**Minimum optical phonon frequency, volume per atom, shear modulus and transverse speed of sound of crystals of space group Cm that contain germanium**

Calculated values of minimum optical phonon frequency, volume per atom, shear modulus and transverse speed of sound for 14 crystals of space group Cm that contain germanium follow. All runs used PET-OMAD-S in UPET 0.3.1.

```json
[
  {"crystal": "Ge7Sn3Pb2", "min. optical phonon at Γ (cm⁻¹)": 20, "volume per atom (Å³)": 28.6, "shear modulus (GPa)": 20.8, "transverse speed of sound (km/s)": 1.83},
  {"crystal": "Ge2SnS3", "min. optical phonon at Γ (cm⁻¹)": 72, "volume per atom (Å³)": 21.1, "shear modulus (GPa)": 21.9, "transverse speed of sound (km/s)": 2.16},
  {"crystal": "Si5Ge3Sn4", "min. optical phonon at Γ (cm⁻¹)": 25, "volume per atom (Å³)": 27.4, "shear modulus (GPa)": 25.0, "transverse speed of sound (km/s)": 2.44},
  {"crystal": "SiGe3Sn2", "min. optical phonon at Γ (cm⁻¹)": 38, "volume per atom (Å³)": 25.8, "shear modulus (GPa)": 28.5, "transverse speed of sound (km/s)": 2.36},
  {"crystal": "ZrSi2Ge3", "min. optical phonon at Γ (cm⁻¹)": 54, "volume per atom (Å³)": 20.0, "shear modulus (GPa)": 29.5, "transverse speed of sound (km/s)": 2.42},
  {"crystal": "ZrSi5Ge5C", "min. optical phonon at Γ (cm⁻¹)": 61, "volume per atom (Å³)": 20.1, "shear modulus (GPa)": 31.9, "transverse speed of sound (km/s)": 2.76},
  {"crystal": "Ge7Sn3C2", "min. optical phonon at Γ (cm⁻¹)": 35, "volume per atom (Å³)": 21.2, "shear modulus (GPa)": 34.7, "transverse speed of sound (km/s)": 2.44},
  {"crystal": "HfSi5Ge5C", "min. optical phonon at Γ (cm⁻¹)": 59, "volume per atom (Å³)": 20.0, "shear modulus (GPa)": 35.6, "transverse speed of sound (km/s)": 2.72},
  {"crystal": "Si4Ge5Sn", "min. optical phonon at Γ (cm⁻¹)": 53, "volume per atom (Å³)": 22.5, "shear modulus (GPa)": 38.3, "transverse speed of sound (km/s)": 2.95},
  {"crystal": "Si8Ge3C", "min. optical phonon at Γ (cm⁻¹)": 62, "volume per atom (Å³)": 19.7, "shear modulus (GPa)": 40.3, "transverse speed of sound (km/s)": 3.55},
  {"crystal": "Si2Ge2C", "min. optical phonon at Γ (cm⁻¹)": 78, "volume per atom (Å³)": 16.5, "shear modulus (GPa)": 66.2, "transverse speed of sound (km/s)": 3.93},
  {"crystal": "Zr2SiGe3N8", "min. optical phonon at Γ (cm⁻¹)": 89, "volume per atom (Å³)": 11.0, "shear modulus (GPa)": 85.3, "transverse speed of sound (km/s)": 3.82},
  {"crystal": "NbWSi2Ge2", "min. optical phonon at Γ (cm⁻¹)": 147, "volume per atom (Å³)": 14.6, "shear modulus (GPa)": 129.0, "transverse speed of sound (km/s)": 3.78},
  {"crystal": "SiGe3Sn2N8", "min. optical phonon at Γ (cm⁻¹)": 128, "volume per atom (Å³)": 10.7, "shear modulus (GPa)": 141.6, "transverse speed of sound (km/s)": 4.63}
]
```

Volume per atom and minimum optical phonon frequency mostly move in opposite directions here. Compare Ge2SnS3 and ZrSi2Ge3: the volume per atom is 21.1 Å³ against 20.0 Å³, the minimum optical phonon frequency 72 cm⁻¹ against 54 cm⁻¹, so Ge2SnS3 combines a larger volume per atom with a minimum optical phonon frequency that is higher. The minimum optical phonon frequency ranges from 20 cm⁻¹ for Ge7Sn3Pb2 to 147 cm⁻¹ for NbWSi2Ge2.